Crystals of space group R3m: elastic constant C13, bulk modulus, Poisson's ratio and Young's modulus

For 12 crystals of space group R3m we have calculated the elastic constant C13, bulk modulus, Poisson's ratio and Young's modulus with r2SCAN+rVV10, using the unnamed code, and the results are collected in the following table.

```
crystal     C13 (GPa)  bulk modulus (GPa)  Poisson's ratio  Young's modulus (GPa)
ZrTiSnPbO6       76.4                 137            0.344                  128.0
ZrTiSn2O6        71.2                 127            0.341                  121.2
Sb2Te2S          21.4                  36            0.339                   34.4
ReTeS            28.2                  46            0.314                   51.3
Bi5Sb3           24.1                  38            0.272                   51.3
AlGaSbAs         31.5                  65            0.251                   97.8
MoTeS            16.4                  51            0.233                   81.8
Mo2TeSeS2        14.8                  53            0.229                   85.5
BP               -1.0                  70            0.228                  114.3
MoSeS            14.0                  54            0.227                   88.6
BN               -0.8                 146            0.217                  248.1
GeTe             20.5                  37            0.193                   68.3
```

The Poisson's ratio is highest for ZrTiSnPbO6, where it reaches 0.344, and lowest for GeTe, where it comes to 0.193. We can see a general tendency here: where the elastic constant C13 is higher, the Poisson's ratio is mostly higher as well. Looking closely, AlGaSbAs and Sb2Te2S do not fit the pattern. The elastic constant C13 is 31.5 GPa for AlGaSbAs and 21.4 GPa for Sb2Te2S, while the Poisson's ratio is 0.251 for AlGaSbAs and 0.339 for Sb2Te2S, so the Poisson's ratio of AlGaSbAs is lower. A further exception appears when we compare GeTe with BP. Although GeTe has a higher elastic constant C13 than BP, 20.5 GPa as opposed to -1.0 GPa, its Poisson's ratio is lower, at 0.193 compared with 0.228.